## Change in volume per atom and density of states near the Fermi level for a set of point defects in crystals that contain titanium

Given below are change in volume per atom and density of states near the Fermi level of 16 point defects in crystals that contain titanium, as calculated with PBE using VASP 6.6.1.

```
crystal      crystal structure                                                             defect  change in volume (%)  DOS within 0.4 eV of the Fermi level (states/eV per atom)
TiCrCo4                  F-43m                                          W-doped, cell of 24 atoms                -0.881                                                      1.507
Ti2AlGa                   Pmmm                    12.5% Ta, +1% biaxial strain in the (001) plane                 0.369                                                      0.763
Ti2Al3Cu                    Cm                                                           8.33% Zn                -0.233                                                      0.752
Ti2CoNiSi2              Pmn2_1                                                             25% Hf                 2.900                                                      0.695
Ti2SiGe                   Cmmm                                                             25% Nb                 2.063                                                      0.610
TiWSi2                   P-6m2                                                             25% Ga                 1.540                                                      0.594
TiAlGa                   I-4m2                                         Zn-doped, cell of 24 atoms                -0.310                                                      0.433
TiN                  rock salt                                         Cl-doped, cell of 32 atoms                 4.211                                                      0.425
ZrTiN2                    R-3m                                         Mo-doped, cell of 28 atoms                 0.207                                                      0.416
ZrHfTi2Si4                  Pm                                                           6.25% As                 0.416                                                      0.387
Ti4AlN5                   R-3m                                                            6.67% O                 0.346                                                      0.340
Ti3Ta3Al2C4               P3m1                                         Ge-doped, cell of 48 atoms                -0.253                                                      0.332
TiSi2                     Fddd  Ta-doped, −3% biaxial strain in the (010) plane, cell of 36 atoms                 0.156                                                      0.327
Ti4WC5                    R-3m                                                             25% Nb                 2.109                                                      0.316
Hf2Ti2AlN3            P6_3/mmc                                                             25% Zr                 0.494                                                      0.297
HfTiC2                    R-3m                                         Nb-doped, cell of 28 atoms                 0.604                                                      0.173
```

At 1.507 states/eV per atom, the density of states near the Fermi level of W-doped TiCrCo4 is the highest in the table. The lowest is that of Nb-doped HfTiC2, at 0.173 states/eV per atom. No consistent trend links the change in volume per atom to the density of states near the Fermi level across these crystals. A mean density of states near the Fermi level of 0.274 states/eV per atom is found for the 3 crystals that contain carbon, against 0.580 states/eV per atom for the rest.